For 7 crystals with the zinc-blende structure, the densities were calculated with HSE03 using VASP 6.6.1, and the results are collected in the table below. The mean atomic mass in the table is not a calculated result but follows directly from the chemical formula.

<table>
<tr><th>crystal</th><th>density (g/cm³)</th><th>mean atomic mass (u)</th></tr>
<tr><td>SiC</td><td>3.2</td><td>20.05</td></tr>
<tr><td>BN</td><td>3.5</td><td>12.41</td></tr>
<tr><td>GaP</td><td>4.1</td><td>50.35</td></tr>
<tr><td>BeTe</td><td>5.0</td><td>68.31</td></tr>
<tr><td>GaAs</td><td>5.2</td><td>72.32</td></tr>
<tr><td>InAs</td><td>5.5</td><td>94.87</td></tr>
<tr><td>HgSe</td><td>7.8</td><td>139.78</td></tr>
</table>

As a rule, though not in every case, the density is higher where the mean atomic mass is higher. The tendency does not hold for SiC and BN. The mean atomic mass is 20.05 u for SiC and 12.41 u for BN, while the density is 3.2 g/cm³ and 3.5 g/cm³ respectively, so the density of SiC is lower. SiC is the less dense of the two even though its atoms are heavier. The reason is that they take up more room, with a volume per atom of 10.3 Å³ against 5.8 Å³ for BN. At 7.8 g/cm³, the density of HgSe is the highest in the set. At the other end, SiC has a density of 3.2 g/cm³.